# Band gap and energy above the bulk of single layers that contain iodine

The table holds the band gap and energy above the bulk of 8 single layers that contain iodine. All values are my own calculations with r2SCAN+D3(BJ), run in GPAW.

```
crystal   band gap (eV)  energy above the bulk (J/m²)
ZnI2               3.34                         0.194
Mg4I5Br3           4.42                         0.177
YSbI6              3.00                         0.171
BiIO               1.94                         0.270
MoPI               0.00                         0.873
MgI2               4.32                         0.185
YCI                0.00                         0.248
In2SbI             0.95                         0.209
```

There is a tendency for the energy above the bulk to be lower in crystals whose band gap is larger, but it does not hold for every pair. Compare MgI2 with YSbI6: the first has the larger band gap (4.32 eV against 3.00 eV) and still the higher energy above the bulk (0.185 J/m² against 0.171 J/m²).